**Calculated density of states near the Fermi level and work function of films with (100) faces**

Below are the calculated density of states near the Fermi level and work function of 12 films with (100) faces. All values were obtained with PBEsol in the unnamed plane-wave code.

```
crystal             crystal structure                    film  DOS within 0.2 eV of the Fermi level (states/eV per atom)  work function (eV)
TaMo2(100)                       Fmmm                   4.8 Å                                                       1.50               4.082
ZrSi(100)                        Pnma                   3.5 Å                                                       0.92               3.107
Ba2Cu3O5(100)                    Cmmm                   7.9 Å                                                       0.78               4.085
CaCu2O3(100)                     Pmmn                   6.1 Å                                                       0.75               4.001
RuSn2(100)                     I4/mcm                  12.7 Å                                                       0.75               4.349
ScZnPd(100)                      Cmcm                   8.5 Å                                                       0.74               4.072
HfTiN(100)                       Cmmm                   6.9 Å                                                       0.71               3.651
VWN2(100)                        Imm2                   5.6 Å                                                       0.70               4.513
CoCuGe2(100)                   Pmn2_1                   7.0 Å                                                       0.67               4.628
InNi2Pd2SnSb2(100)                  –  7 Å, Sn at the surface                                                       0.47               4.463
Nb3Si3As2N(100)                     –  10 Å, N at the surface                                                       0.41               4.418
TaNbSe8(100)                     P422                   5.9 Å                                                       0.36               4.472
```

The largest work function in the table belongs to CoCuGe2(100), at 4.628 eV. The smallest work function belongs to ZrSi(100), at 3.107 eV. In most cases, a higher density of states near the Fermi level goes with a smaller work function.

The tendency does not hold for Ba2Cu3O5(100) and HfTiN(100). The density of states near the Fermi level of Ba2Cu3O5(100) is higher, 0.78 states/eV per atom against 0.71 states/eV per atom, but its work function, 4.085 eV, is larger than that of HfTiN(100), 3.651 eV. VWN2(100) and Nb3Si3As2N(100) form a further exception: VWN2(100) has the higher density of states near the Fermi level (0.70 states/eV per atom against 0.41 states/eV per atom), yet its work function is larger than that of Nb3Si3As2N(100) (4.513 eV against 4.418 eV). HfTiN(100) and VWN2(100) have nearly the same density of states near the Fermi level (0.71 states/eV per atom and 0.70 states/eV per atom), but their work function differs clearly: 3.651 eV against 4.513 eV.